**Films with (001) faces: minimum direct gap and electron affinity**

We calculated the minimum direct gap and electron affinity of 6 films with (001) faces. The method was PBE. The calculations ran in PySCF. The atomic positions and cells had already been relaxed with PBEsol.

\begin{tabular}{lrrrr}
\hline
crystal & crystal structure & film & minimum direct gap (eV) & electron affinity (eV) \\
\hline
CsI(001) & rock salt & 11.5 Å & 3.97 & 1.437 \\
CaS(001) & rock salt & 11.3 Å & 2.50 & 2.382 \\
Ge(001) & diamond & 5.7 Å, H-capped & 1.90 & 3.280 \\
SnS2(001) & Fd-3m & 7.8 Å & 1.01 & 4.883 \\
PbS(001) & rock salt & 8.8 Å & 0.88 & 3.470 \\
RuSe2(001) & Pa-3 & 11.9 Å & 0.47 & 4.461 \\
\hline
\end{tabular}

Compare the minimum direct gap with the electron affinity. Where the minimum direct gap is larger, the electron affinity tends to be smaller. Compare SnS2(001) with PbS(001). SnS2(001) has a minimum direct gap of 1.01 eV, PbS(001) one of 0.88 eV. Still, SnS2(001) has a larger electron affinity, with 4.883 eV against 3.470 eV. The largest minimum direct gap in the table belongs to CsI(001), at 3.97 eV. The smallest belongs to RuSe2(001), at 0.47 eV.